We calculate the minimum optical phonon frequency and density of 15 crystals that contain lead. We use PBE+D3 and run the calculations in CP2K 2026.2. The table below shows the results.

| crystal | structure | min. optical phonon at Γ (cm⁻¹) | density (g/cm³) |
|---|---|---|---|
| SrPbAsI | Pmm2 | −27.49 | 4.5 |
| SrPbPI | Pmm2 | −26.57 | 4.2 |
| CsPbIBr2 | P4/mmm | 15.13 | 4.6 |
| HgPbSe2 | R3m | 15.46 | 7.3 |
| SnPbBr6 | R3 | 29.49 | 4.8 |
| GePbCS | P3m1 | 31.08 | 6.5 |
| CsPbBr3 | cubic perovskite | 33.06 | 4.6 |
| SnPbCl6 | R3 | 36.40 | 3.7 |
| In2Pb2O5 | Ima2 | 40.06 | 7.9 |
| GePb3C2 | Imm2 | 43.58 | 8.7 |
| SiPbC2 | P6_3mc | 56.75 | 7.5 |
| PbO | P4/nmm | 75.30 | 8.8 |
| SnPbO2 | P4mm | 94.72 | 7.5 |
| Ca3PbO | Pm-3m | 101.31 | 5.0 |
| GePbC2 | P-4m2 | 140.37 | 8.4 |

As a rule, a higher minimum optical phonon frequency comes with a higher density. The rule is a tendency, not a law. An exception is Ca3PbO against In2Pb2O5: Ca3PbO has the higher minimum optical phonon frequency of the two (101.31 cm⁻¹ against 40.06 cm⁻¹), yet its density of 5.0 g/cm³ is lower than that of In2Pb2O5 (7.9 g/cm³). We see the same break with SnPbCl6 and HgPbSe2. For SnPbCl6, the minimum optical phonon frequency is 36.40 cm⁻¹ and the density is 3.7 g/cm³. For HgPbSe2, the minimum optical phonon frequency is 15.46 cm⁻¹ and the density is 7.3 g/cm³. So SnPbCl6 has the higher minimum optical phonon frequency, yet its density is lower. The 3 crystals that contain iodine have a mean minimum optical phonon frequency of −12.98 cm⁻¹. The others have a mean of 58.13 cm⁻¹.

In this table, a negative frequency marks an imaginary phonon mode. Such a mode means the structure is not stable in this form.